## Calculated density of states near the Fermi level and work function across films with (010) faces

Calculations with RPBE in VASP 6.6.1 supplied the density of states near the Fermi level and work function shown here for 17 films with (010) faces. Prior to these calculations, PBE was used to relax the structures.

```
crystal         crystal structure                     film  DOS within 0.2 eV of the Fermi level (states/eV per atom)  work function (eV)
Ta2WMoSi8(010)               Cmm2                   12.0 Å                                                      0.458                 4.2
Ni2SiGe(010)               Pmc2_1                    5.8 Å                                                      0.648                 4.2
LiBC5(010)                   Amm2                    3.8 Å                                                      0.175                 5.6
TaW(010)                     Cmmm                    4.6 Å                                                      1.277                 4.6
Nb5Mn3Fe2(010)                  –  11 Å, Fe at the surface                                                      1.015                 4.1
TiMo(010)                    Cmmm                   21.0 Å                                                      1.224                 4.5
ZrTiSi2(010)               Pmc2_1                   15.5 Å                                                      0.643                 3.6
TaNbWC3(010)                 Imm2                    8.9 Å                                                      0.618                 3.7
PtSi(010)                    Pnma                    7.3 Å                                                      0.398                 4.8
Ti2NbN3(010)                 Immm                    4.3 Å                                                      0.589                 2.6
Ta2AsP(010)                  Imm2                    8.5 Å                                                      0.663                 4.6
Nb5V2Mn3(010)                   –   11 Å, V at the surface                                                      1.093                 4.5
NbW2(010)                    Cmmm                    9.1 Å                                                      0.780                 4.5
CoNiGe2(010)               Pmn2_1                    5.3 Å                                                      1.056                 4.5
AuPdSn8(010)                 C222                   17.7 Å                                                      0.461                 3.9
YNbSi4(010)                  Amm2                    7.3 Å                                                      0.585                 4.3
W3Si4Ge2(010)                C2/m                    6.9 Å                                                      0.669                 4.2
```

In this set, knowing the work function of a crystal says little about its density of states near the Fermi level. Values of density of states near the Fermi level range from 0.175 states/eV per atom for LiBC5(010) up to 1.277 states/eV per atom for TaW(010).